## Calculated maximum zone-centre phonon frequency without LO shift and volume per atom for crystals of four elements

The table lists the maximum zone-centre phonon frequency without LO shift and volume per atom of 9 crystals of four elements, all calculated with SevenNet-l3i5+D3(BJ) in SevenNet 0.13.0.

| crystal | structure | max. phonon at Γ, no LO shift (cm⁻¹) | volume per atom (Å³) |
|---|---|---|---|
| Ga3In5Te3Se5 | Cm | 256.6 | 30.07 |
| Mg2ZnHgSe4 | Cm | 287.7 | 26.00 |
| LiYI2F2 | R3m | 522.6 | 24.24 |
| CdCu2GeSe4 | I-42m | 258.7 | 22.89 |
| NaSr2Ta3O10 | P4/mmm | 906.2 | 14.68 |
| HfTiPb2O6 | Pmm2 | 708.6 | 13.57 |
| Ti2SnPb3O9 | Cm | 767.9 | 13.07 |
| ScAl2InN4 | P4mm | 795.0 | 10.32 |
| TiZn2GeO6 | R3 | 732.7 | 10.05 |

- Crystals with a higher maximum zone-centre phonon frequency without LO shift mostly have a smaller volume per atom.
- Compare NaSr2Ta3O10 and TiZn2GeO6: the maximum zone-centre phonon frequency without LO shift is 906.2 cm⁻¹ for NaSr2Ta3O10 and 732.7 cm⁻¹ for TiZn2GeO6, while the volume per atom is 14.68 Å³ and 10.05 Å³. Against the tendency, the volume per atom of NaSr2Ta3O10 is larger.
- Crystals that contain selenium (3 in the table) reach a mean maximum zone-centre phonon frequency without LO shift of 267.7 cm⁻¹, compared with 738.8 cm⁻¹ for the rest.
- The maximum zone-centre phonon frequency without LO shift spans from 256.6 cm⁻¹ for Ga3In5Te3Se5 to 906.2 cm⁻¹ for NaSr2Ta3O10.